Calculated maximum gap near the Fermi level and outward shift of the neighbours for point defects in crystals that contain bismuth

Calculated maximum gap near the Fermi level and outward shift of the neighbours of 9 point defects in crystals that contain bismuth. Method r2SCAN+D3(BJ), program unnamed.

```
crystal       crystal structure                                             defect  max. gap near the Fermi level (eV)  mean outward shift of neighbours (Å)
Bi2Sb4Te9                    Cm         Te vacancy (site 6 of 9), cell of 29 atoms                                0.34                                −0.140
Bi3SbTe6                     Pm         Bi vacancy (site 3 of 3), cell of 29 atoms                                0.41                                 0.001
Bi2Sb2Te3Se3                R3m         Se vacancy (site 2 of 3), cell of 29 atoms                                0.38                                −0.112
Bi2SeO5                    Aem2         Bi vacancy (site 2 of 3), cell of 31 atoms                                1.99                                 0.044
GaBiO3                      R3c                Bi-on-Ga antisite, cell of 30 atoms                                2.59                                 0.259
BiCl                       C2/m         Bi vacancy (5-fold site), cell of 23 atoms                                0.84                                 0.001
Bi4Te3Se3                   R3m  Te-on-Bi antisite (site 3 of 4), cell of 30 atoms                                0.44                                −0.006
BiSb3Te5Se                  R3m  Se-on-Te antisite (site 4 of 5), cell of 30 atoms                                0.49                                −0.066
Bi2TeSe2                   R-3m                Bi-on-Se antisite, cell of 35 atoms                                0.68                                −0.032
```

Maximum gap near the Fermi level is largest for the Bi-on-Ga antisite in GaBiO3 (2.59 eV) and smallest for the Te vacancy in Bi2Sb4Te9 (0.34 eV). On the whole, the larger the maximum gap near the Fermi level, the larger the outward shift of the neighbours.

Against the trend, the Bi-on-Se antisite in Bi2TeSe2 has a larger maximum gap near the Fermi level than the Bi vacancy in Bi3SbTe6, 0.68 eV against 0.41 eV, while its outward shift of the neighbours of −0.032 Å is smaller than the 0.001 Å of the Bi vacancy in Bi3SbTe6. For the 6 crystals that contain tellurium, the mean maximum gap near the Fermi level is 0.46 eV, compared with 1.81 eV for the rest.